The following table gives calculated values for the minimum direct gaps of 15 crystals of space group Pm. The calculations were carried out in VASP with PBEsol. Only the mean atomic mass is not a calculated quantity here, as it follows from the formula.

| crystal | mean atomic mass (u) | minimum direct gap (eV) |
|---|---|---|
| Pb4SeS3 | 125.49 | 0.17 |
| AlGa2Sb3 | 88.62 | 0.31 |
| La2Br3Cl3 | 77.99 | 3.47 |
| ZrHfSnPb3O9 | 76.93 | 2.84 |
| Mg2Cd3Hg3O8 | 69.73 | 0.15 |
| CdPbSe2O6 | 57.35 | 3.04 |
| Al4Ga4As5P3 | 53.40 | 1.02 |
| MgZn3Cd4O8 | 49.88 | 0.22 |
| HfSiGeN4 | 47.89 | 2.16 |
| MgZn4Cd3O8 | 46.94 | 0.29 |
| HfGe3O8 | 43.70 | 3.35 |
| AlGa6InN8 | 42.01 | 1.46 |
| SiGe4SnN8 | 39.24 | 1.90 |
| ZnBe2CdO4 | 32.48 | 1.43 |
| YAl2BN4 | 26.21 | 2.09 |

Of the crystals in the table, La2Br3Cl3 has the largest minimum direct gap, 3.47 eV, and Mg2Cd3Hg3O8 has the smallest, 0.15 eV. The minimum direct gap does not follow the mean atomic mass in any clear way here.